Calculations with r2SCAN+rVV10+SOC, run in the unnamed plane-wave code, supply the band gap and mean nearest-neighbour distance of the 10 crystals of space group P6_3/mmc in the table.

| crystal | band gap (eV) | mean nearest-neighbour distance (Å) |
|---|---|---|
| MoTe2 | 0.851 | 2.72 |
| InS | 1.254 | 2.52 |
| WS2 | 1.077 | 2.41 |
| WSe2 | 1.042 | 2.53 |
| MoSe2 | 0.972 | 2.53 |
| MoS2 | 1.006 | 2.40 |
| InTe | 0.562 | 2.81 |
| InSe | 0.835 | 2.64 |
| WTe2 | 0.776 | 2.72 |
| WO2 | 1.182 | 2.03 |

The table shows a tendency for the mean nearest-neighbour distance to decrease as the band gap increases. InS and MoS2 run against this trend: InS has the larger band gap (1.254 eV against 1.006 eV), yet its mean nearest-neighbour distance is larger, 2.52 Å against 2.40 Å.

At the top of the range in mean nearest-neighbour distance stands InTe with 2.81 Å. At the bottom stands WO2 with 2.03 Å. Replacing one element by the next in its group raises the mean nearest-neighbour distance each time: WO2 2.03 Å, WS2 2.41 Å, WSe2 2.53 Å, WTe2 2.72 Å.